This table gives 10 crystals of three elements and their density, density of states near the Fermi level and volume per atom. All values come from PBE calculations run in GPAW.

| crystal | structure | density (g/cm³) | DOS within 0.2 eV of the Fermi level (states/eV per atom) | volume per atom (Å³) |
|---|---|---|---|---|
| NiPdSn2 | P-3m1 | 8.78 | 0.5 | 19.041 |
| VWC | Pmn2_1 | 11.60 | 0.5 | 11.774 |
| HfTiGa4 | Pmmm | 8.14 | 0.5 | 17.176 |
| Ta3Al2C5 | C2/m | 10.18 | 0.2 | 10.717 |
| BaHfAl4 | F-43m | 5.53 | 0.7 | 21.215 |
| PdPtCl8 | Imm2 | 4.05 | 0.6 | 23.976 |
| LiGa2Pt | Heusler | 9.58 | 0.2 | 14.793 |
| LiGa2Au | Heusler | 8.58 | 0.3 | 16.604 |
| RbCu4S3 | P4/mmm | 4.85 | 0.5 | 18.650 |
| ZrAg3B2 | P6/mmm | 8.23 | 0.4 | 14.670 |

With a volume per atom of 14.793 Å³, LiGa2Pt is close to ZrAg3B2 at 14.670 Å³. Yet the density of states near the Fermi level of LiGa2Pt is 0.2 states/eV per atom, against 0.4 states/eV per atom for ZrAg3B2. Crystals with a larger volume per atom mostly have a higher density of states near the Fermi level as well. The tendency does not hold for LiGa2Au and VWC. The volume per atom of LiGa2Au is larger: 16.604 Å³ against 11.774 Å³. But its density of states near the Fermi level is lower: 0.3 states/eV per atom against 0.5 states/eV per atom. The mean density of states near the Fermi level is 0.3 states/eV per atom for the 3 crystals that contain gallium. It is 0.5 states/eV per atom for the rest.